The table below gives the outward shift of the neighbours, defect formation energy and maximum shift of a host atom of 13 point defects in crystals that contain cadmium. All values come from SevenNet-l3i5+D3(BJ) calculations carried out in SevenNet 0.13.0.

```
crystal      crystal structure                                             defect  mean outward shift of neighbours (Å)  defect formation energy (eV)  max. shift of a host atom (Å)
Mg2ZnCdO4               P4/mmm                Mg-on-Cd antisite, cell of 32 atoms                                 -0.12                        -4.605                           0.12
Zn3CdO4                   P3m1                Zn-on-Cd antisite, cell of 32 atoms                                 -0.17                        -1.072                           0.24
ZnCdTeSe                   R3m                Cd-on-Zn antisite, cell of 28 atoms                                  0.16                         0.189                           0.16
Lu4CdNi                  F-43m                       Cd vacancy, cell of 23 atoms                                 -0.02                         1.621                           0.03
Cd2TeSe                  P-4m2                       Cd vacancy, cell of 31 atoms                                 -0.36                         1.639                           0.45
Cd6TeSe5                    R3  Se-on-Cd antisite (site 3 of 4), cell of 24 atoms                                 -0.02                         2.167                           0.18
Cd5Te4S                    R3m         Te vacancy (site 4 of 4), cell of 29 atoms                                 -0.60                         2.266                           1.11
CdTe                  wurtzite                       Te vacancy, cell of 35 atoms                                 -0.61                         2.427                           0.96
Cd6Se5S                     R3         Cd vacancy (site 4 of 4), cell of 23 atoms                                 -0.23                         2.912                           0.26
MgZnCdO3                P2_1/m                Zn-on-Mg antisite, cell of 24 atoms                                  0.03                         2.923                           0.06
Al4CdP4Se                  R3m          P vacancy (site 2 of 4), cell of 39 atoms                                 -0.28                         4.191                           0.50
Mg3Zn2CdSe6               P3m1         Mg vacancy (site 2 of 3), cell of 35 atoms                                 -0.27                         4.312                           0.29
Ga4CdO7                   C2/c         Ga vacancy (site 2 of 2), cell of 23 atoms                                  0.10                         9.698                           0.51
```

Crystals with a larger outward shift of the neighbours mostly have a smaller maximum shift of a host atom. One exception concerns the Ga vacancy in Ga4CdO7 and the Zn-on-Cd antisite in Zn3CdO4: the Ga vacancy in Ga4CdO7 has the larger outward shift of the neighbours, 0.10 Å compared with -0.17 Å, but its maximum shift of a host atom, 0.51 Å, is larger than the 0.24 Å of the Zn-on-Cd antisite in Zn3CdO4.